### Films that contain copper, calculated mean nearest-neighbour distance and surface energy

For 9 films that contain copper we have calculated the mean nearest-neighbour distance and surface energy with PBEsol, and the runs were done in the unnamed code. The results are tabulated below.

| crystal | crystal structure | film | mean nearest-neighbour distance (Å) | surface energy (J/m²) |
|---|---|---|---|---|
| CsCuBrCl2(100) | Cmcm | 7.2 Å | 2.6246 | 0.150 |
| Cu3Sn(0001) | P6_3/mmc | 6.3 Å | 2.6116 | 1.174 |
| CuI(110) | zinc blende | 14.8 Å | 2.5360 | 0.162 |
| AlCu(100) | C2/m | 13.7 Å | 2.4478 | 1.568 |
| Ni2Cu5(100) | C2/m | 8.2 Å | 2.4364 | 2.105 |
| Al2CuAsSe2(100) | I-4m2 | 5.9 Å | 2.3949 | 0.654 |
| CaCu2S2(11-20) | P-3m1 | 15.4 Å | 2.3824 | 0.685 |
| Sr2ZnCu2S2O2(100) | I4/mmm | 6.0 Å | 2.2311 | 0.853 |
| AlIn2Cu3O6(010) | C2/m | 9.5 Å | 1.8796 | 1.089 |

In this table there is no clear relation between mean nearest-neighbour distance and surface energy.